Table of volume per atom, transverse speed of sound, maximum zone-centre phonon frequency without LO shift and longitudinal speed of sound for crystals of space group Pm

Listed are 19 crystals of space group Pm with their volume per atom, transverse speed of sound, maximum zone-centre phonon frequency without LO shift and longitudinal speed of sound, as calculated in MACE 0.3.16 with MACE-MPA-0.

```
crystal        volume per atom (Å³)  transverse speed of sound (km/s)  max. phonon at Γ, no LO shift (cm⁻¹)  longitudinal speed of sound (km/s)
ZrSi2GeO8                     9.663                             5.230                                 856.5                               9.098
Ti2V2Si3Ge                   14.211                             4.185                                 437.7                               7.146
Ti4CoNi3Si4                  13.222                             3.867                                 395.0                               7.049
ZrTi2TaSi4                   15.668                             3.813                                 400.5                               6.615
Hf2SiGeO8                    10.707                             3.811                                 815.1                               6.864
NaLiSc2Hf4O12                11.915                             3.540                                 766.2                               6.146
Ga5In3N8                     13.150                             3.359                                 642.3                               5.921
NiPdSi2                      13.426                             3.083                                 366.3                               5.916
Nb3Ir4WSi4                   14.718                             3.002                                 396.5                               5.786
TiNi3Si3Ge                   13.354                             2.869                                 350.5                               5.898
CoIr3Si4                     13.788                             2.794                                 448.1                               5.208
MgSc2In2CdO8                 13.775                             2.793                                 647.6                               5.809
Al2Ga2SbN3                   14.945                             2.683                                 724.0                               4.807
CoNi2RuGe4                   14.048                             2.651                                 257.7                               5.069
La2LuScO6                    16.551                             2.595                                 569.0                               4.824
Pt7IrSi8                     15.102                             2.424                                 384.5                               4.908
CrFe3NiPt                    12.463                             2.087                                 260.0                               4.530
MgCdCu2O4                    12.992                             2.054                                 500.2                               5.076
ZnCd2HgTe4                   34.938                             1.532                                 153.6                               3.046
```

At the top of the range in transverse speed of sound stood ZrSi2GeO8 with 5.230 km/s, and at the bottom ZnCd2HgTe4 with 1.532 km/s. Where the transverse speed of sound was higher, the longitudinal speed of sound was mostly higher too.

Against this tendency, Al2Ga2SbN3 had a higher transverse speed of sound than MgCdCu2O4 (2.683 km/s and 2.054 km/s) but a lower longitudinal speed of sound (4.807 km/s and 5.076 km/s). A mean transverse speed of sound of 2.126 km/s was found for the 3 crystals that contain cadmium, and of 3.250 km/s for the others.